## Table of crystals of two elements with transverse speed of sound, maximum zone-centre phonon frequency without LO shift and Drude plasma energy

The following table holds transverse speed of sound, maximum zone-centre phonon frequency without LO shift and Drude plasma energy of 10 crystals of two elements, as computed with r2SCAN in the unnamed code.

```
crystal             transverse speed of sound (km/s)  max. phonon at Γ, no LO shift (cm⁻¹)  Drude plasma energy (eV)
TaW (Cmmm)                                      1.98                                195.18                      7.77
LaIn3 (Cu3Au type)                              2.04                                141.50                      5.96
Ta2Nb3 (R-3m)                                   2.08                                189.56                      7.00
Cu3Pt (Cu3Au type)                              2.20                                232.92                      6.80
NiSb (NiAs type)                                2.58                                258.29                      6.42
TiIr3 (I4/mmm)                                  3.21                                238.61                      5.05
HfN (rock salt)                                 3.46                                492.85                      9.35
RuSi (CsCl type)                                3.68                                229.55                      5.81
MoN (WC type)                                   4.44                                501.58                      7.76
VB2 (P6/mmm)                                    7.03                                935.94                      6.15
```

For the Drude plasma energy, HfN leads the table with 9.35 eV, and TiIr3 comes last with 5.05 eV. We find no clear link between the Drude plasma energy and the transverse speed of sound for these crystals. The Drude plasma energy hardly separates TaW (7.77 eV) from MoN (7.76 eV). The transverse speed of sound does, with 1.98 km/s against 4.44 km/s.